### Point defects in crystals that contain copper: gap between filled and empty levels and maximum atomic spin moment

This section reports the gap between filled and empty levels and maximum atomic spin moment of 7 point defects in crystals that contain copper. The values were computed at the AM05 level using SIESTA. The geometries used here come from an earlier relaxation with PBEsol.

| crystal | crystal structure | defect | gap between filled and empty levels (eV) | max. spin moment of an atom (μB) |
|---|---|---|---|---|
| AlCuSi2O6 | C2/c | Ge-doped, cell of 40 atoms | 0.49 | 0.38 |
| Ti2AlCuO6 | R3 | Li interstitial, cell of 41 atoms | 0.00 | 0.21 |
| Cu2O | Pn-3m | Co-doped, cell of 24 atoms | 0.03 | 1.76 |
| ScGaCu2O4 | P-3m1 | Cu-on-Sc antisite, cell of 32 atoms | 0.00 | 0.03 |
| CuCrO2 | C2/m | In-doped, cell of 32 atoms | 1.22 | 2.63 |
| AlGaCu2O4 | P-3m1 | Ga vacancy, cell of 31 atoms | 0.00 | 0.28 |
| TaCu3S4 | P-43m | Co-doped, cell of 32 atoms | 0.21 | 1.52 |

Where the maximum atomic spin moment is larger, the gap between filled and empty levels is mostly larger too. The tendency does not hold for Co-doped Cu2O and Ge-doped AlCuSi2O6. Of the two, Co-doped Cu2O has the larger maximum atomic spin moment, at 1.76 μB compared with 0.38 μB. Its gap between filled and empty levels, however, is smaller: 0.03 eV compared with 0.49 eV.